### Mean nearest-neighbour distance, band gap and density of states near the Fermi level for crystals of space group Cm

Listed below are 11 crystals of space group Cm with their mean nearest-neighbour distance, band gap and density of states near the Fermi level. All values were calculated with LDA, using Quantum ESPRESSO.

| crystal | mean nearest-neighbour distance (Å) | band gap (eV) | DOS within 0.2 eV of the Fermi level (states/eV per atom) |
|---|---|---|---|
| Pt5Mo | 2.70 | 0.00 | 0.97 |
| Rh5Mo | 2.63 | 0.00 | 1.07 |
| Ru5Mo | 2.62 | 0.00 | 0.82 |
| Fe2NiPdPt2 | 2.59 | 0.00 | 0.93 |
| Cu5Mo | 2.47 | 0.00 | 0.58 |
| Pt2TeSeS2 | 2.45 | 0.00 | 0.24 |
| V2CoSe2S2 | 2.29 | 0.00 | 0.66 |
| Ti3Cr3S | 2.27 | 0.00 | 0.77 |
| Zr3HfC2N2 | 2.27 | 0.00 | 0.25 |
| TaNb3C2N2 | 2.08 | 0.00 | 0.43 |
| WMoC2S2 | 1.88 | 0.00 | 0.36 |

At the top of the range in mean nearest-neighbour distance stands Pt5Mo, with 2.70 Å. At the bottom stands WMoC2S2, with 1.88 Å. The density of states near the Fermi level and the mean nearest-neighbour distance broadly rise together in this table. TaNb3C2N2 goes against this. Its density of states near the Fermi level is higher than that of Pt2TeSeS2 (0.43 states/eV per atom against 0.24 states/eV per atom), yet its mean nearest-neighbour distance is smaller (2.08 Å against 2.45 Å).